### Maximum shift of a host atom, defect formation energy and outward shift of the neighbours computed for a set of point defects in crystals that contain gallium

The table lists the maximum shift of a host atom, defect formation energy and outward shift of the neighbours of 12 point defects in crystals that contain gallium, calculated with SevenNet-0 in SevenNet.

| crystal | crystal structure | defect | max. shift of a host atom (Å) | defect formation energy (eV) | mean outward shift of neighbours (Å) |
|---|---|---|---|---|---|
| Al6GaAs6P | Cm | P-on-As antisite (site 6 of 6), cell of 28 atoms | 0.08 | −0.25 | −0.074 |
| GaIn2Sb3 | P3m1 | In-on-Ga antisite, cell of 24 atoms | 0.14 | 0.01 | 0.112 |
| Al3Ga2Sb5 | R3m | Sb-on-Ga antisite (site 1 of 2), cell of 30 atoms | 0.26 | 0.90 | 0.209 |
| ThGaRh | P-62m | Ga-on-Rh antisite (next to 3 Ga and 6 Th), cell of 27 atoms | 0.09 | 0.91 | 0.039 |
| GaInSb2 | P-4m2 | Ga vacancy, cell of 31 atoms | 0.26 | 1.09 | −0.240 |
| GaInAs2 | R3m | As-on-Ga antisite, cell of 28 atoms | 0.07 | 1.18 | 0.042 |
| TiGa3 | Cu3Au type | Ti-on-Ga antisite, cell of 32 atoms | 0.14 | 1.31 | −0.006 |
| Lu2AlGaB8 | Amm2 | Ga-on-B antisite (site 2 of 5), cell of 24 atoms | 0.27 | 2.43 | 0.229 |
| ZnGa2O4 | spinel | Zn-on-Ga antisite, cell of 28 atoms | 0.10 | 2.65 | 0.076 |
| GaSe | – | Se-on-Ga antisite, sheet, cell of 64 atoms | 0.19 | 3.05 | 0.139 |
| AlGaIn2O6 | R3 | O vacancy (next to 1 Al and 1 Ga), cell of 39 atoms | 0.34 | 4.62 | 0.297 |
| GaAl3N4 | Cm | Ga vacancy, −2.25% biaxial strain in the (001) plane, cell of 31 atoms | 0.76 | 6.32 | 0.382 |

A larger outward shift of the neighbours generally went together with a larger maximum shift of a host atom. The Zn-on-Ga antisite in ZnGa2O4 was an exception when compared with the Ga vacancy in GaInSb2. Its outward shift of the neighbours was larger, 0.076 Å against −0.240 Å, and yet its maximum shift of a host atom was smaller, 0.10 Å against 0.26 Å. Averaged over the 5 crystals that contain aluminium, the outward shift of the neighbours was 0.209 Å. For the remaining crystals the mean was 0.023 Å. The defects were neutral, and their energies were for atoms exchanged with the pure elements.